Listed here are 6 crystals of space group Cm together with their transverse speed of sound, estimated Vickers hardness, density and bulk modulus. The calculations used PET-MAD-S 1.6 as implemented in UPET.

| crystal | transverse speed of sound (km/s) | estimated Vickers hardness (GPa) | density (g/cm³) | bulk modulus (GPa) |
|---|---|---|---|---|
| AlInP2 | 3.20 | 5.69 | 3.7 | 71 |
| AlInBSb3 | 2.50 | 5.06 | 5.4 | 58 |
| Al5In2Sb6As | 2.37 | 3.94 | 4.6 | 50 |
| Si7GeSn4 | 2.95 | 5.44 | 4.1 | 65 |
| Ga5BP6 | 3.87 | 9.20 | 4.1 | 89 |
| Si3Ge5Sn4 | 2.53 | 4.76 | 4.9 | 58 |

At the top of the range in density stands AlInBSb3 with 5.4 g/cm³. At the bottom stands AlInP2 with 3.7 g/cm³. On the whole, density runs against transverse speed of sound: where the transverse speed of sound is higher, the density tends to be lower. Compare AlInBSb3 with Al5In2Sb6As. AlInBSb3 has the higher transverse speed of sound, 2.50 km/s against 2.37 km/s, and still its density of 5.4 g/cm³ is higher than the 4.6 g/cm³ of Al5In2Sb6As.